**Point defects in crystals that contain sulfur compared by outward shift of the neighbours and maximum gap near the Fermi level**

Here are 8 point defects in crystals that contain sulfur with their outward shift of the neighbours and maximum gap near the Fermi level, all calculated with LDA in SIESTA 5.4.2.

| crystal | crystal structure | defect | mean outward shift of neighbours (Å) | max. gap near the Fermi level (eV) |
|---|---|---|---|---|
| Zn4SeS3 | P3m1 | S vacancy (site 3 of 3), cell of 31 atoms | −0.3 | 0.92 |
| Pt3Se5S | – | Pt vacancy (next to 2 S and 4 Se), sheet, cell of 26 atoms | −0.3 | 0.35 |
| CdZnS2 | R3m | Cd vacancy, cell of 27 atoms | −0.3 | 1.54 |
| In4Se3S | P3m1 | Se vacancy (site 1 of 3), cell of 31 atoms | −0.3 | 0.40 |
| SnS2 | CdI2 type | S-on-Sn antisite, cell of 27 atoms | −0.1 | 0.79 |
| WSeS | Pm | S vacancy (site 2 of 4), cell of 23 atoms | −0.1 | 0.56 |
| WS2 | P6_3/mmc | S vacancy, cell of 23 atoms | 0.0 | 0.29 |
| In2SeS | – | S-on-Se antisite, sheet, cell of 36 atoms | 0.0 | 1.79 |

Sorting by maximum gap near the Fermi level does not bring the outward shift of the neighbours into any clear order in this set.